Crystals that contain sulfur: calculated shear modulus, mean nearest-neighbour distance and elastic constant C13

This table holds calculated values, not measured ones: the shear modulus, mean nearest-neighbour distance and elastic constant C13 of 11 crystals that contain sulfur, obtained with AM05 in SIESTA. The column for mean atomic mass needs no calculation. It follows from the formula of each crystal.

```
crystal  structure  shear modulus (GPa)  mean atomic mass (u)  mean nearest-neighbour distance (Å)  C13 (GPa)
Zn2SeS       P-4m2                   28                    60                                 2.36       68.2
Cu2PbS2     I4/mmm                   28                    80                                 2.53       59.1
CaCu2S2     I4/mmm                   20                    46                                 2.50       53.2
SrCu2S2     I4/mmm                   33                    56                                 2.53       51.6
BaCu2S2     I4/mmm                   38                    66                                 2.55       50.5
GeSn2S3      P-3m1                   37                    68                                 2.81       47.2
Ge3SeS2      P-3m1                   49                    60                                 2.72       41.5
Pb3SeS2      P-3m1                   32                   127                                 3.00       41.5
CdS       wurtzite                   17                    72                                 2.54       40.6
Hg4Se3S       P3m1                   13                   134                                 2.64       39.9
Sn5Te4S     I4/mmm                   29                   114                                 3.04        7.7
```

Crystals with a higher elastic constant C13 mostly have a smaller mean nearest-neighbour distance. The tendency does not hold for GeSn2S3 and CdS. The elastic constant C13 of GeSn2S3 is 47.2 GPa and that of CdS is 40.6 GPa, but the mean nearest-neighbour distance of GeSn2S3, 2.81 Å, is larger than the 2.54 Å of CdS. The same kind of exception occurs with Pb3SeS2 and Hg4Se3S. Although Pb3SeS2 has a higher elastic constant C13 (41.5 GPa, versus 39.9 GPa for Hg4Se3S), its mean nearest-neighbour distance is larger, namely 3.00 Å versus 2.64 Å. The series CaCu2S2 53.2 GPa, SrCu2S2 51.6 GPa, BaCu2S2 50.5 GPa differs in a single element, taken from successive rows of one group, and the elastic constant C13 shrinks from each member to the next. Of all the crystals here, Zn2SeS has the highest elastic constant C13 (68.2 GPa), while Sn5Te4S has the lowest (7.7 GPa).